Results for crystals that contain tellurium: formation energy, mean nearest-neighbour distance and band gap

For 14 crystals that contain tellurium we calculated formation energy, mean nearest-neighbour distance and band gap with PBEsol, using Quantum ESPRESSO, and collected the results in the table.

```
crystal      structure  formation energy (eV/atom)  mean nearest-neighbour distance (Å)  band gap (eV)
Hg5Te4Se            Cm                      −0.133                               2.7580          0.000
Al4TeSeS2           Pm                      −0.584                               2.3631          1.547
GePb4Te4Se         R3m                      −0.326                               3.0731          0.427
PtPbTeSe        P4/mmm                      −0.072                               2.8574          0.000
Hg2Sb2Te5         P3m1                      −0.069                               2.9936          0.000
LaYTe3            P3m1                      −1.338                               3.1155          0.596
Pb4TeS3          Pm-3m                      −0.437                               3.0261          0.000
Zn4CdTe5           R3m                      −0.374                               2.6429          0.902
BeCd4Te5           R3m                      −0.308                               2.6987          0.855
Cd8Te4SeS3        P3m1                      −0.445                               2.6140          0.000
ZrMoTe8           P422                      −0.343                               2.8428          0.000
ZnCd3TeSe2S       Amm2                      −0.483                               2.5540          0.000
Sc2Sn2Te4Se         Cm                      −0.812                               2.8467          0.406
Sn3PbTe4         Pm-3m                      −0.308                               3.1567          0.000
```

Sn3PbTe4 tops the table in mean nearest-neighbour distance with 3.1567 Å, while Al4TeSeS2 comes last with 2.3631 Å. We see no clear relation between the formation energy and the mean nearest-neighbour distance here.